Results for aluminium interstitials: defect formation energy and maximum shift of a host atom

The table lists defect formation energy and maximum shift of a host atom for 13 aluminium interstitials. I calculated every value with PBEsol, running VASP 6.6.1.

| crystal | crystal structure | defect | defect formation energy (eV) | max. shift of a host atom (Å) |
|---|---|---|---|---|
| Al6GaSb7 | I-4m2 | Al interstitial, cell of 29 atoms | 1.923 | 0.1 |
| AlSb | zinc blende | Al interstitial, cell of 33 atoms | 2.457 | 0.1 |
| AlIn2As3 | I-4m2 | Al interstitial, cell of 31 atoms | 2.651 | 0.1 |
| SrAl2Si2 | P-3m1 | Al interstitial, cell of 31 atoms | 0.766 | 0.2 |
| AlGa2AsP2 | Cm | Al interstitial, cell of 37 atoms | 3.435 | 0.2 |
| Al4Sb3P | P-43m | Al interstitial, cell of 33 atoms | 1.397 | 0.2 |
| Sc2AlGaO6 | R3 | Al interstitial, cell of 41 atoms | 3.694 | 0.8 |
| Hf4Al2CN | P-3m1 | Al interstitial, cell of 33 atoms | 0.406 | 0.9 |
| InAlN2 | P3m1 | Al interstitial, cell of 37 atoms | 3.925 | 0.9 |
| AlInCdO4 | Imma | Al interstitial, cell of 29 atoms | 0.942 | 1.6 |
| AlGa2As3 | P-4m2 | Al interstitial, cell of 25 atoms | 2.493 | 1.8 |
| KAlSiO4 | P6_3 | Al interstitial, cell of 43 atoms | 3.280 | 2.5 |
| AlGa3As2P2 | P3m1 | Al interstitial, cell of 33 atoms | 2.096 | 2.5 |

The highest defect formation energy belongs to the Al interstitial in InAlN2 (3.925 eV), while the Al interstitial in Hf4Al2CN has the lowest (0.406 eV). No clear link shows up between the defect formation energy and the maximum shift of a host atom in this set. The Al interstitial in AlSb and the Al interstitial in AlGa2As3 have nearly the same defect formation energy (2.457 eV and 2.493 eV), but clearly different values of the maximum shift of a host atom: 0.1 Å against 1.8 Å. The defect energies are for neutral defects, with atoms exchanged with the pure elements.